Computed mean nearest-neighbour distance, formation energy and effective electron mass of crystals that contain aluminium

The following values are calculated, not measured: mean nearest-neighbour distance, formation energy and effective electron mass for 12 crystals that contain aluminium, obtained with PBE in Quantum ESPRESSO 7.5.

```json
[
  {"crystal": "Al2GaSbAs2", "structure": "I-4m2", "mean nearest-neighbour distance (Å)": 2.53, "formation energy (eV/atom)": -0.3079, "electron mass (mₑ)": 0.062},
  {"crystal": "Al4In2As5P", "structure": "Cm", "mean nearest-neighbour distance (Å)": 2.47, "formation energy (eV/atom)": -0.4141, "electron mass (mₑ)": 0.077},
  {"crystal": "AlGa2InSe6", "structure": "Cm", "mean nearest-neighbour distance (Å)": 2.47, "formation energy (eV/atom)": -0.5446, "electron mass (mₑ)": 0.159},
  {"crystal": "ScAlBi2O6", "structure": "P4/mmm", "mean nearest-neighbour distance (Å)": 2.08, "formation energy (eV/atom)": -1.9761, "electron mass (mₑ)": 0.172},
  {"crystal": "AlInCdO4", "structure": "Imma", "mean nearest-neighbour distance (Å)": 2.03, "formation energy (eV/atom)": -1.8936, "electron mass (mₑ)": 0.213},
  {"crystal": "Al4P3N", "structure": "P-43m", "mean nearest-neighbour distance (Å)": 2.14, "formation energy (eV/atom)": -0.6504, "electron mass (mₑ)": 0.215},
  {"crystal": "Al2CS", "structure": "R3m", "mean nearest-neighbour distance (Å)": 2.04, "formation energy (eV/atom)": -0.4785, "electron mass (mₑ)": 0.332},
  {"crystal": "LuAl3O6", "structure": "R3", "mean nearest-neighbour distance (Å)": 1.91, "formation energy (eV/atom)": -3.0968, "electron mass (mₑ)": 0.387},
  {"crystal": "Al2SiGeO7", "structure": "Cm", "mean nearest-neighbour distance (Å)": 1.71, "formation energy (eV/atom)": -2.5044, "electron mass (mₑ)": 0.457},
  {"crystal": "AlIn2Cu3O6", "structure": "C2/m", "mean nearest-neighbour distance (Å)": 1.92, "formation energy (eV/atom)": -1.3843, "electron mass (mₑ)": 0.524},
  {"crystal": "AlGa2P3O12", "structure": "C2", "mean nearest-neighbour distance (Å)": 1.59, "formation energy (eV/atom)": -2.2724, "electron mass (mₑ)": 0.581},
  {"crystal": "MgTiAlInN4", "structure": "P3m1", "mean nearest-neighbour distance (Å)": 2.02, "formation energy (eV/atom)": -0.6992, "electron mass (mₑ)": 0.788}
]
```

- The largest mean nearest-neighbour distance in the table belongs to Al2GaSbAs2 (2.53 Å), and the smallest to AlGa2P3O12 (1.59 Å).
- Crystals with a larger mean nearest-neighbour distance tend to have a smaller effective electron mass, although the trend is not strict.
- Compare MgTiAlInN4 with Al2SiGeO7. The mean nearest-neighbour distance is 2.02 Å for MgTiAlInN4 and 1.71 Å for Al2SiGeO7, so it is larger for MgTiAlInN4, yet the effective electron mass of MgTiAlInN4, 0.788 mₑ, is larger than the 0.457 mₑ of Al2SiGeO7.
- AlInCdO4 and MgTiAlInN4 are practically equal in mean nearest-neighbour distance (2.03 Å, 2.02 Å) yet differ clearly in effective electron mass (0.213 mₑ, 0.788 mₑ).